For 8 crystals of space group P4/nmm, the table gives the density and lattice parameter a as calculated with CHGNet 0.3.0+D3(BJ) using the chgnet package. The mean atomic mass is derived from the formula alone.

```json
[
  {"crystal": "BiIO", "density (g/cm³)": 7.9, "mean atomic mass (u)": 117.3, "a (Å)": 4.001},
  {"crystal": "BiBrO", "density (g/cm³)": 8.1, "mean atomic mass (u)": 101.6, "a (Å)": 3.936},
  {"crystal": "Bi2S2O", "density (g/cm³)": 7.9, "mean atomic mass (u)": 99.6, "a (Å)": 3.971},
  {"crystal": "HfSiSe", "density (g/cm³)": 8.3, "mean atomic mass (u)": 95.2, "a (Å)": 3.477},
  {"crystal": "BiClO", "density (g/cm³)": 7.8, "mean atomic mass (u)": 86.8, "a (Å)": 3.915},
  {"crystal": "LaClO", "density (g/cm³)": 5.5, "mean atomic mass (u)": 63.5, "a (Å)": 4.078},
  {"crystal": "SrBrF", "density (g/cm³)": 4.7, "mean atomic mass (u)": 62.2, "a (Å)": 4.199},
  {"crystal": "YClO", "density (g/cm³)": 4.6, "mean atomic mass (u)": 46.8, "a (Å)": 3.868}
]
```

HfSiSe has the highest density in the table (8.3 g/cm³). The lowest belongs to YClO (4.6 g/cm³). The mean atomic mass and the density mostly rise together across the table. One exception is BiIO. It has a higher mean atomic mass than HfSiSe, 117.3 u against 95.2 u, but a lower density, 7.9 g/cm³ against 8.3 g/cm³. Because density is the mean atomic mass divided by the volume per atom, the larger volume per atom of BiIO decides the comparison. It is 24.6 Å³, against 19.0 Å³ for HfSiSe, so BiIO is the less dense of the two in spite of its heavier atoms. The 4 crystals that contain bismuth have a mean density of 7.9 g/cm³. The others average 5.8 g/cm³. The series BiClO 7.8 g/cm³, BiBrO 8.1 g/cm³, BiIO 7.9 g/cm³ changes a single element down its group, and the density changes direction along the way.